# Crystals that contain hafnium: mean nearest-neighbour distance and density

Each of the 8 crystals that contain hafnium in this table has its mean nearest-neighbour distance and density given, calculated with PET-OMAD-S in UPET.

```json
[
  {"crystal": "HfTi3Si6Ge2", "structure": "P2", "mean nearest-neighbour distance (Å)": 2.575, "density (g/cm³)": 5.97},
  {"crystal": "HfSi2SnO8", "structure": "Imm2", "mean nearest-neighbour distance (Å)": 1.809, "density (g/cm³)": 6.61},
  {"crystal": "ZrHfSe4", "structure": "I4_1/a", "mean nearest-neighbour distance (Å)": 2.585, "density (g/cm³)": 6.87},
  {"crystal": "Hf3Ge3N8", "structure": "P-6", "mean nearest-neighbour distance (Å)": 1.902, "density (g/cm³)": 7.06},
  {"crystal": "HfPbO3", "structure": "I4/m", "mean nearest-neighbour distance (Å)": 2.013, "density (g/cm³)": 8.55},
  {"crystal": "Hf2Si2SeS", "structure": "P4mm", "mean nearest-neighbour distance (Å)": 2.617, "density (g/cm³)": 8.57},
  {"crystal": "Hf2HgN2", "structure": "P4mm", "mean nearest-neighbour distance (Å)": 2.166, "density (g/cm³)": 10.52},
  {"crystal": "HfWN2", "structure": "P-3m1", "mean nearest-neighbour distance (Å)": 2.207, "density (g/cm³)": 15.08}
]
```

The mean nearest-neighbour distance ranges from 1.809 Å for HfSi2SnO8 up to 2.617 Å for Hf2Si2SeS. In this table the mean nearest-neighbour distance and the density show no clear relation.